For 9 crystals that contain gallium, the linear thermal expansion coefficient at 300 K and density given below were computed with UPET at the PET-OMAD-S level.

```
crystal    structure  linear thermal expansion at 300 K (×10⁻⁶/K)  density (g/cm³)
GaAl3N4        I-42m                                          3.2             4.01
GaInAsP          R3m                                          5.4             5.01
Al2GaN3        P-3m1                                          7.1             5.29
Ga3BAs4        P-43m                                          7.9             5.36
GaIn2N3        I-4m2                                          4.4             6.73
Al3GaAu2       Pn-3m                                         12.1             8.30
Li2GaIr        F-43m                                         12.9             8.85
Al3Ga5Au4      P-43m                                         13.0             9.17
Ta3Ga2        P4/mbm                                          7.2            13.99
```

The largest linear thermal expansion coefficient at 300 K in the table, 13.0 ×10⁻⁶/K, belongs to Al3Ga5Au4, and the smallest, 3.2 ×10⁻⁶/K, to GaAl3N4. With some exceptions, the crystals with a larger linear thermal expansion coefficient at 300 K also show a higher density. This tendency is not without exceptions. Although Al2GaN3 has the larger linear thermal expansion coefficient at 300 K (7.1 ×10⁻⁶/K against 4.4 ×10⁻⁶/K for GaIn2N3), its density of 5.29 g/cm³ is lower than that of GaIn2N3, 6.73 g/cm³. Crystals that contain nitrogen, 3 in number, show a mean linear thermal expansion coefficient at 300 K of 4.9 ×10⁻⁶/K, whereas the others show a mean of 9.8 ×10⁻⁶/K.